# Calculated work function, surface energy and mean nearest-neighbour distance of films with (110) faces

For 7 films with (110) faces, the table lists the work function, surface energy and mean nearest-neighbour distance as computed with PBE. I ran all calculations in VASP.

```
crystal      crystal structure    film  work function (eV)  surface energy (J/m²)  mean nearest-neighbour distance (Å)
NiAs2(110)            fluorite   8.3 Å                 4.7                    0.6                                 2.43
ZrInCN(110)             P4/mmm   4.6 Å                 3.8                    0.7                                 2.17
Ta(110)                    bcc  11.7 Å                 4.7                    2.3                                 2.81
MnO(110)             rock salt   6.3 Å                 3.4                    1.1                                 2.08
MgCuSn(110)       half-Heusler  11.0 Å                 4.2                    0.8                                 2.67
HfTiCN(110)             P4/mmm   9.0 Å                 3.2                    1.3                                 2.15
Ni3Se4(110)               C2/m   6.9 Å                 5.0                    0.4                                 2.33
```

Of all entries, Ta(110) has the largest mean nearest-neighbour distance (2.81 Å) and MnO(110) the smallest (2.08 Å). Crystals with a larger work function tend to have a larger mean nearest-neighbour distance as well. Compare Ni3Se4(110) and MgCuSn(110). The work function of Ni3Se4(110) is larger (5.0 eV against 4.2 eV), but its mean nearest-neighbour distance is smaller (2.33 Å against 2.67 Å), contrary to the tendency.